### Mean nearest-neighbour distance, surface energy, ionisation energy and minimum direct gap of films with (010) faces

Here you will find calculated values of the mean nearest-neighbour distance, surface energy, ionisation energy and minimum direct gap for 9 films with (010) faces. The calculations were done with PBE in VASP 6.6.1.

```
crystal	crystal structure	film	mean nearest-neighbour distance (Å)	surface energy (J/m²)	ionisation energy (eV)	minimum direct gap (eV)
Pb6SeS5(010)	C2/m	19.2 Å	2.8734	0.37	4.3	0.284
Cd3TeSeS(010)	Imm2	6.6 Å	2.6212	0.27	5.4	1.221
ZnCd3Te2Se2(010)	Cm	8.9 Å	2.6055	0.19	5.5	1.408
P2Te3(010)	Pnma	5.8 Å	2.5381	0.21	4.8	0.457
Nb2Se3(010)	P2_1/m	5.2 Å	2.5343	0.66	4.7	0.302
InCuSeS(010)	Cc	12.2 Å	2.3731	0.33	5.0	0.486
CuSbS2(010)	Pnma	9.6 Å	2.3110	0.24	5.0	1.010
ZrTiO4(010)	P2_12_12	5.1 Å	1.8753	0.90	6.7	2.895
Al2O3(010)	Pnnm	19.4 Å	1.7276	1.57	7.4	3.219
```

The ionisation energy and the minimum direct gap tend to go together in this table: a higher ionisation energy usually comes with a larger minimum direct gap. Averaged over the 5 crystals that contain selenium, the ionisation energy is 5.0 eV. For the remaining crystals the mean is 6.0 eV. The highest ionisation energy in the table belongs to Al2O3(010), at 7.4 eV. The lowest belongs to Pb6SeS5(010), at 4.3 eV.